## Table of band gaps for crystals of three elements

We consider 8 crystals of three elements. Their band gaps were computed in the unnamed code at the B3LYP level and are listed below. A prior relaxation with PBE+D3(BJ) provided the crystal structures. The column for mean atomic mass is taken from the formula alone, not from the calculations.

```
crystal         mean atomic mass (u)  band gap (eV)
ScAuF4 (Cmmm)                     53            2.9
ZnSn3O4 (Fmm2)                    61            2.4
InCuCl4 (P2/m)                    53            2.3
GaAuF4 (Cmmm)                     57            2.1
ZnSn3O4 (P-1)                     61            2.1
InAuF4 (Cmmm)                     65            1.8
ZnSn3O4 (Pmm2)                    61            1.7
WTeSe (R3m)                      130            1.6
```

The mean atomic mass and the band gap tend to move in opposite directions. Where the mean atomic mass is higher, the band gap is mostly smaller. Not every pair follows this. ZnSn3O4 (Fmm2) has a mean atomic mass of 61 u, and GaAuF4 one of 57 u. The band gap of ZnSn3O4 (Fmm2) is larger, however, at 2.4 eV compared with 2.1 eV. Of all entries, ScAuF4 has the largest band gap (2.9 eV). At the other end stands WTeSe, with 1.6 eV.